Calculated values (PBEsol, VASP) of the elastic constant C13 and bulk modulus are tabulated for 15 crystals of space group P6_3/mmc.

```
crystal   C13 (GPa)  bulk modulus (GPa)
ScOs2        215.97                 259
MoN2         207.59                 354
Nb2BAs       147.43                 205
Zr2RuN       139.28                 205
CaMoN2       111.21                 237
YAuO2        100.61                 126
LaZnPd2       67.06                  96
SrAl2As2      32.26                  59
Mg3In         31.06                  43
Mg3Cd         27.94                  44
SrAl2Bi2      23.86                  41
LiAlC         22.45                  74
KZnP          10.89                  41
Na3Bi          4.23                  18
Li2MgPb        0.35                  29
```

The bulk modulus of MoN2, 354 GPa, is the highest bulk modulus in the table. At the other end stands Na3Bi with 18 GPa. Where the bulk modulus is higher, the elastic constant C13 is mostly higher too. An exception is LiAlC: its bulk modulus is higher than that of Mg3In (74 GPa against 43 GPa), yet its elastic constant C13 is lower (22.45 GPa against 31.06 GPa). A mean bulk modulus of 265 GPa is found for the 3 crystals that contain nitrogen, against 86 GPa for the rest.